### Computed minimum direct gaps of crystals of space group R-3m

For 13 crystals of space group R-3m we calculated the minimum direct gaps with HSE06@PBE in GPAW, and the table collects the results. The geometry of each crystal comes from an earlier relaxation with LDA. We didn't compute the mean atomic mass. It is set by the formula of each crystal.

\begin{tabular}{lrr}
\hline
crystal & mean atomic mass (u) & minimum direct gap (eV) \\
\hline
Pb2TeSe & 155.24 & 0.68 \\
Cs2ICl & 107.04 & 5.17 \\
Ag2ICl & 94.52 & 1.59 \\
Ag2BrCl & 82.77 & 2.05 \\
SiSn & 73.40 & 1.01 \\
SrCdO2 & 58.01 & 3.93 \\
KLaO2 & 52.50 & 5.34 \\
Na2ICl & 52.08 & 4.22 \\
K2BrCl & 48.39 & 6.04 \\
Ge5SnN8 & 42.42 & 2.78 \\
SrCaO2 & 39.92 & 5.40 \\
MgZnO2 & 30.42 & 5.21 \\
LiAlO2 & 16.48 & 8.83 \\
\hline
\end{tabular}

As a rough pattern, crystals with a higher mean atomic mass tend to have a smaller minimum direct gap, though not every pair follows it. One pair that breaks the pattern is Cs2ICl and SiSn. The mean atomic mass of Cs2ICl is 107.04 u and that of SiSn is 73.40 u, yet the minimum direct gap of Cs2ICl, 5.17 eV, is larger than the 1.01 eV of SiSn. If you scan the minimum direct gap column, the top value belongs to LiAlO2 with 8.83 eV and the bottom value to Pb2TeSe with 0.68 eV. Averaged over the 5 crystals that contain oxygen, the minimum direct gap is 5.74 eV. Over the remaining crystals it is 2.94 eV.